**Maximum zone-centre phonon frequency without LO shift and mean nearest-neighbour distance for a set of crystals of space group P-3m1**

For 16 crystals of space group P-3m1, the table gives maximum zone-centre phonon frequency without LO shift and mean nearest-neighbour distance. The values come from r2SCAN calculations that I run in the unnamed plane-wave code.

| crystal | max. phonon at Γ, no LO shift (cm⁻¹) | mean nearest-neighbour distance (Å) |
|---|---|---|
| Ba3SeS2 | 230.9 | 3.2375 |
| K2RhF6 | 586.2 | 2.1164 |
| Nb2W | 215.2 | 2.8101 |
| BaSr2Ti3O9 | 800.9 | 2.1256 |
| Sr2MgS3 | 316.2 | 2.8502 |
| In3Cu2 | 168.0 | 2.7169 |
| GaInCu2O4 | 739.5 | 1.9020 |
| CuPdSn2 | 215.3 | 2.6775 |
| Co2NiSi6 | 418.1 | 2.2839 |
| Zr4Al2CN | 571.0 | 2.4602 |
| SrCa2As2 | 218.8 | 2.9901 |
| SrMg2Si2 | 279.5 | 2.8181 |
| TaWC2 | 657.7 | 2.2256 |
| W2Mo | 232.2 | 2.7371 |
| Ca2ZnO3 | 534.2 | 2.2836 |
| TiTaN2 | 516.7 | 2.1693 |

On the whole, the maximum zone-centre phonon frequency without LO shift falls as the mean nearest-neighbour distance rises: where the mean nearest-neighbour distance is larger, the maximum zone-centre phonon frequency without LO shift tends to be lower. Against this tendency, Sr2MgS3 has a larger mean nearest-neighbour distance than CuPdSn2 (2.8502 Å against 2.6775 Å) and yet a higher maximum zone-centre phonon frequency without LO shift (316.2 cm⁻¹ against 215.3 cm⁻¹). The mean nearest-neighbour distance ranges from 1.9020 Å for GaInCu2O4 up to 3.2375 Å for Ba3SeS2.